Point defects in crystals that contain aluminium, computed maximum shift of a host atom and maximum gap near the Fermi level

Calculations with PBEsol in Quantum ESPRESSO were carried out for 13 point defects in crystals that contain aluminium. The table gives the resulting maximum shift of a host atom and maximum gap near the Fermi level.

| crystal | crystal structure | defect | max. shift of a host atom (Å) | max. gap near the Fermi level (eV) |
|---|---|---|---|---|
| AlGaIn6N8 | P3m1 | He interstitial, cell of 33 atoms | 0.037 | 0.46 |
| YAlO3 | Imma | O vacancy (5-fold site), cell of 39 atoms | 0.043 | 2.59 |
| Al2GaAsP2 | P3m1 | P-on-As antisite, cell of 24 atoms | 0.068 | 1.30 |
| AlBN2 | R3m | B-on-Al antisite, cell of 52 atoms | 0.202 | 3.05 |
| AlIn2N3 | Cmc2_1 | In-on-Al antisite, cell of 36 atoms | 0.205 | 0.76 |
| Sc2AlGaO6 | R3 | Sc vacancy (site 2 of 2), cell of 39 atoms | 0.211 | 4.31 |
| AlGaIn2O6 | R3 | O vacancy (next to 1 Al and 1 Ga), cell of 39 atoms | 0.241 | 1.38 |
| ScAl2N3 | Immm | H interstitial, cell of 31 atoms | 0.293 | 1.46 |
| Al3Ga2InN6 | Cm | Al vacancy (site 2 of 3), cell of 35 atoms | 0.312 | 1.49 |
| Al2GaInN4 | P-42m | N vacancy, cell of 31 atoms | 0.382 | 2.37 |
| MgAlGaO4 | Imma | O vacancy (next to 2 Al, 1 Ga and 1 Mg), cell of 27 atoms | 0.393 | 2.25 |
| LaYAl2O6 | Imm2 | Al-on-Y antisite, cell of 40 atoms | 0.524 | 4.31 |
| Al5GaP6 | Pm | P interstitial, cell of 25 atoms | 0.850 | 0.24 |

The largest maximum shift of a host atom in the table belongs to the P interstitial in Al5GaP6, at 0.850 Å. The smallest belongs to the He interstitial in AlGaIn6N8, at 0.037 Å. The maximum gap near the Fermi level and the maximum shift of a host atom do not appear to be related in any clear way here.